Listed below are the Young's modulus and mean nearest-neighbour distance of 13 elemental crystals. All values were calculated at the Tersoff level, with LAMMPS 22 Jul 2025 used throughout.

| crystal | Young's modulus (GPa) | mean nearest-neighbour distance (Å) |
|---|---|---|
| Si (R-3) | 104.9 | 2.37 |
| Ge (Cmcm) | 82.5 | 2.46 |
| Si (I4/mmm) | 102.3 | 2.33 |
| C (diamond) | 1201.9 | 1.54 |
| Si (Ia-3) | 109.3 | 2.32 |
| C (P6_3/mmc) | 1188.8 | 1.54 |
| C (R-3) | 813.0 | 1.56 |
| Ge (P6_3/mmc) | 138.8 | 2.45 |
| Ge (I4/mmm) | 104.8 | 2.44 |
| Ge (P4_32_12) | 54.1 | 2.50 |
| Ge (diamond) | 138.5 | 2.45 |
| Ge (Ia-3) | 96.3 | 2.40 |
| Si (Cmcm) | 95.1 | 2.35 |

The extremes of the Young's modulus are given by C (diamond) with 1201.9 GPa at the upper end and by Ge (P4_32_12) with 54.1 GPa at the lower end. Where the mean nearest-neighbour distance is larger, the Young's modulus is mostly lower. Not every pair fits. For Ge (P6_3/mmc) the mean nearest-neighbour distance is 2.45 Å and the Young's modulus is 138.8 GPa. For Si (I4/mmm) they are 2.33 Å and 102.3 GPa. The Young's modulus of Ge (P6_3/mmc) is higher, although its mean nearest-neighbour distance is larger. For the 3 entries that contain carbon, the Young's modulus averages 1067.9 GPa. The remaining entries average 102.7 GPa.